**The elastic constant C12, estimated Vickers hardness and density of crystals of space group P3m1 that contain phosphorus**

The table below holds 16 crystals of space group P3m1 that contain phosphorus. Its columns give the elastic constant C12, estimated Vickers hardness and density. The values come from calculations with PET-MAD-S 1.6 in UPET.

```json
[
  {"crystal": "B3AsPN", "C12 (GPa)": 178.29, "estimated Vickers hardness (GPa)": 15.49, "density (g/cm³)": 4.0},
  {"crystal": "GaBP2", "C12 (GPa)": 56.65, "estimated Vickers hardness (GPa)": 12.21, "density (g/cm³)": 3.8},
  {"crystal": "Ga2BP3", "C12 (GPa)": 54.69, "estimated Vickers hardness (GPa)": 10.22, "density (g/cm³)": 3.9},
  {"crystal": "GaB2P3", "C12 (GPa)": 50.09, "estimated Vickers hardness (GPa)": 14.69, "density (g/cm³)": 3.6},
  {"crystal": "GaIn5P6", "C12 (GPa)": 49.55, "estimated Vickers hardness (GPa)": 4.95, "density (g/cm³)": 4.6},
  {"crystal": "AlGa5As2P4", "C12 (GPa)": 47.43, "estimated Vickers hardness (GPa)": 6.86, "density (g/cm³)": 4.2},
  {"crystal": "Al6SbAs3P2", "C12 (GPa)": 46.76, "estimated Vickers hardness (GPa)": 5.82, "density (g/cm³)": 3.4},
  {"crystal": "InBSbP", "C12 (GPa)": 45.91, "estimated Vickers hardness (GPa)": 6.33, "density (g/cm³)": 5.3},
  {"crystal": "Ga2AsP", "C12 (GPa)": 45.38, "estimated Vickers hardness (GPa)": 6.75, "density (g/cm³)": 4.7},
  {"crystal": "Al4SbAs2P", "C12 (GPa)": 44.94, "estimated Vickers hardness (GPa)": 5.56, "density (g/cm³)": 3.6},
  {"crystal": "GaIn5SbP5", "C12 (GPa)": 44.87, "estimated Vickers hardness (GPa)": 4.32, "density (g/cm³)": 4.9},
  {"crystal": "In6AsP5", "C12 (GPa)": 44.19, "estimated Vickers hardness (GPa)": 4.33, "density (g/cm³)": 4.9},
  {"crystal": "Ga3In3AsP5", "C12 (GPa)": 43.62, "estimated Vickers hardness (GPa)": 5.65, "density (g/cm³)": 4.6},
  {"crystal": "In4SbAs2P", "C12 (GPa)": 39.95, "estimated Vickers hardness (GPa)": 3.77, "density (g/cm³)": 5.4},
  {"crystal": "In3SbP2", "C12 (GPa)": 37.79, "estimated Vickers hardness (GPa)": 3.87, "density (g/cm³)": 5.1},
  {"crystal": "Ga4Sb2AsP", "C12 (GPa)": 37.13, "estimated Vickers hardness (GPa)": 5.38, "density (g/cm³)": 5.2}
]
```

The highest elastic constant C12 in the table is that of B3AsPN. The lowest is that of Ga4Sb2AsP. The elastic constant C12 and the estimated Vickers hardness tend to go together. A higher elastic constant C12 mostly comes with a higher estimated Vickers hardness.

Compare GaIn5P6 with Ga2AsP. The elastic constant C12 of GaIn5P6 is higher, 49.55 GPa against 45.38 GPa. But the estimated Vickers hardness of GaIn5P6 is lower, 4.95 GPa against 6.75 GPa. The elastic constant C12 of GaB2P3 is 50.09 GPa, and that of GaIn5P6 is 49.55 GPa. These are close. The estimated Vickers hardness is not: 14.69 GPa for GaB2P3, 4.95 GPa for GaIn5P6. The mean elastic constant C12 is 77.13 GPa for the 5 crystals that contain boron. It is 43.78 GPa for the others.